We begin with a table of 9 crystals of two elements, giving the degree of spin polarisation near the Fermi level, density of states near the Fermi level and maximum atomic spin moment of each as calculated with r2SCAN in the program VASP 6.6.1. All geometries were taken from earlier relaxations with PBE.

| crystal | structure | degree of spin polarisation (%) | DOS within 0.2 eV of the Fermi level (states/eV per atom) | max. spin moment of an atom (μB) |
|---|---|---|---|---|
| SmCd | CsCl type | 83.95 | 3.688 | 5.42 |
| Ni5Pt | P2/m | 71.89 | 1.161 | 0.83 |
| FeRu | CsCl type | 64.35 | 1.098 | 3.12 |
| Co3Ir2 | Immm | 34.84 | 1.088 | 1.99 |
| FeCo3 | Pmm2 | 74.67 | 1.080 | 2.82 |
| Mn3Ga | P6_3/mmc | 21.52 | 0.895 | 2.91 |
| Fe7Pd | Cmmm | 62.21 | 0.689 | 2.92 |
| FeCo2 | I4/mmm | 63.67 | 0.680 | 2.84 |
| FeNi3 | Cu3Au type | 58.01 | 0.600 | 3.19 |

The largest maximum atomic spin moment in the table belongs to SmCd, at 5.42 μB, and the smallest to Ni5Pt, at 0.83 μB. The maximum atomic spin moment does not follow the density of states near the Fermi level in any obvious way here.